Computed density and mean nearest-neighbour distance of crystals that contain nitrogen

The table lists density and mean nearest-neighbour distance for 12 crystals that contain nitrogen. I calculated every value with PBEsol, running the unnamed code.

| crystal | density (g/cm³) | mean nearest-neighbour distance (Å) |
|---|---|---|
| Li2Cu2NCl (Immm) | 3.325 | 1.93 |
| Ti3CN (R3m) | 4.973 | 2.08 |
| Sc2Ga2SbN5 (I-4m2) | 5.069 | 2.05 |
| Al2Ga4Sb3N3 (Pm) | 5.466 | 2.18 |
| In2PN (Pmc2_1) | 5.719 | 2.27 |
| AlIn4BN6 (P3m1) | 6.159 | 1.94 |
| HfTi3N4 (Pmmm) | 7.927 | 2.11 |
| HfIn3N4 (Pm-3m) | 9.493 | 2.33 |
| ZrHfNb2N4 (Pmm2) | 9.674 | 2.21 |
| GaHg3N (Pm-3m) | 11.066 | 2.54 |
| MgHf3N4 (Pm-3m) | 11.476 | 2.23 |
| Ta7NbN8 (P-6m2) | 14.631 | 2.19 |

There is a tendency for a higher density to come with a larger mean nearest-neighbour distance. Against this, Ta7NbN8 has a higher density than HfIn3N4 (14.631 g/cm³ against 9.493 g/cm³), while its mean nearest-neighbour distance is smaller: 2.19 Å against 2.33 Å. AlIn4BN6 and Ti3CN are another exception: AlIn4BN6 has the higher density (6.159 g/cm³ against 4.973 g/cm³), yet its mean nearest-neighbour distance is smaller than that of Ti3CN (1.94 Å against 2.08 Å). Of all the crystals here, GaHg3N has the largest mean nearest-neighbour distance (2.54 Å) and Li2Cu2NCl the smallest (1.93 Å).